### A table of electron affinity, ionisation energy, mean nearest-neighbour distance and surface energy for films with (110) faces that contain fluorine

Consider the 8 films with (110) faces that contain fluorine in the table below, whose electron affinity, ionisation energy, mean nearest-neighbour distance and surface energy have been obtained from PBEsol calculations run in Quantum ESPRESSO 7.5.

```
crystal        crystal structure    film  electron affinity (eV)  ionisation energy (eV)  mean nearest-neighbour distance (Å)  surface energy (J/m²)
CsF(110)               rock salt   6.3 Å                    0.94                     5.0                               2.8931                    0.3
KF(110)                rock salt  11.3 Å                    0.82                     5.6                               2.5701                    0.4
RbNaF2(110)               P4/mmm   5.3 Å                    1.02                     5.5                               2.4188                    0.1
SrF2(110)               fluorite   4.1 Å                    1.17                     7.1                               2.3536                    0.5
CsRbNiF6(110)              F-43m   9.2 Å                    6.02                     7.5                               2.0471                    0.2
BaZnF4(110)               Cmc2_1   4.0 Å                    1.94                     6.9                               2.0399                    0.4
K2SiF6(110)                Fm-3m   5.7 Å                    1.38                     8.3                               1.9214                    0.2
LiVF4(110)                I4_1/a   5.1 Å                    5.10                     5.2                               1.8887                    0.3
```

The electron affinity and the mean nearest-neighbour distance tend to move in opposite directions: where the electron affinity is larger, the mean nearest-neighbour distance is usually smaller. One exception is CsRbNiF6(110) compared with K2SiF6(110). Its electron affinity of 6.02 eV exceeds the 1.38 eV of K2SiF6(110), while its mean nearest-neighbour distance of 2.0471 Å is larger than the 1.9214 Å of K2SiF6(110). Of all the crystals in the table, CsF(110) has the largest mean nearest-neighbour distance, 2.8931 Å, and LiVF4(110) the smallest, 1.8887 Å.